We calculated the maximum atomic spin moment, volume per atom and band gap of 12 crystals of space group R-3. The method was r2SCAN, and the program was the unnamed code.

| crystal | max. spin moment of an atom (μB) | volume per atom (Å³) | band gap (eV) |
|---|---|---|---|
| MnSnO3 | 4.4 | 12.030 | 0.69 |
| La2ScFeO6 | 3.9 | 12.723 | 1.51 |
| Cr2S3 | 2.6 | 17.220 | 0.81 |
| ZrCoO3 | 2.6 | 11.568 | 1.40 |
| TiCoO3 | 2.5 | 10.190 | 1.04 |
| MoBiF6 | 2.0 | 16.200 | 2.27 |
| NiAuF6 | 1.8 | 12.386 | 0.00 |
| CrCdF6 | 1.7 | 13.312 | 0.71 |
| VNiO3 | 1.6 | 9.645 | 0.00 |
| NiMoO3 | 1.5 | 10.167 | 0.00 |
| CdMoF6 | 1.3 | 14.748 | 0.58 |
| MgCuO3 | 0.5 | 9.713 | 0.00 |

There is a tendency for band gap and maximum atomic spin moment to move in the same direction. Crystals with a larger band gap mostly show a larger maximum atomic spin moment. The trend does not hold for MoBiF6 and MnSnO3. MoBiF6 has a larger band gap than MnSnO3 (2.27 eV and 0.69 eV). Its maximum atomic spin moment of 2.0 μB is still smaller than the 4.4 μB of MnSnO3. Splitting the table helps here. The 3 crystals that contain nickel average 0.00 eV in band gap, and the rest average 1.00 eV.